Mean nearest-neighbour distance and surface energy of films with (11-20) faces that contain germanium

For this report, 10 films with (11-20) faces that contain germanium were studied. Their mean nearest-neighbour distance and surface energy, as calculated with PET-OMat-S in UPET 0.3.1, are shown in the table.

<table>
<tr><th>crystal</th><th>crystal structure</th><th>film</th><th>mean nearest-neighbour distance (Å)</th><th>surface energy (J/m²)</th></tr>
<tr><td>Al2Ga2PdGe(11-20)</td><td>R3m</td><td>6.4 Å</td><td>2.559</td><td>0.692</td></tr>
<tr><td>CoNiSi2Ge2(11-20)</td><td>R-3m</td><td>7.7 Å</td><td>2.353</td><td>1.159</td></tr>
<tr><td>SrGe2(11-20)</td><td>CdI2 type</td><td>8.4 Å</td><td>2.790</td><td>0.635</td></tr>
<tr><td>Si3GeSnC3(11-20)</td><td>P3m1</td><td>8.5 Å</td><td>1.963</td><td>0.948</td></tr>
<tr><td>YAl2Ge2(11-20)</td><td>P-3m1</td><td>4.2 Å</td><td>2.626</td><td>0.839</td></tr>
<tr><td>Si3GeSn2C4(11-20)</td><td>P3m1</td><td>5.2 Å</td><td>1.959</td><td>1.185</td></tr>
<tr><td>K2Ge2CS(11-20)</td><td>P3m1</td><td>3.5 Å</td><td>2.400</td><td>0.016</td></tr>
<tr><td>CaMgSi2Ge2(11-20)</td><td>R3m</td><td>3.8 Å</td><td>2.536</td><td>0.667</td></tr>
<tr><td>GeSn2Pb(11-20)</td><td>P3m1</td><td>9.2 Å</td><td>2.774</td><td>0.321</td></tr>
<tr><td>MgGeN2(11-20)</td><td>R3m</td><td>4.8 Å</td><td>1.853</td><td>1.291</td></tr>
</table>

Of the crystals in the table, MgGeN2(11-20) has the highest surface energy, at 1.291 J/m², and K2Ge2CS(11-20) has the lowest surface energy, at 0.016 J/m². Crystals with a larger mean nearest-neighbour distance mostly have a lower surface energy, although this is a tendency and not a strict rule.

An exception is YAl2Ge2(11-20): its mean nearest-neighbour distance is larger than that of K2Ge2CS(11-20) (2.626 Å against 2.400 Å), yet its surface energy is higher (0.839 J/m² against 0.016 J/m²). The mean surface energy is 0.990 J/m² for the 4 crystals that contain silicon and 0.632 J/m² for the others.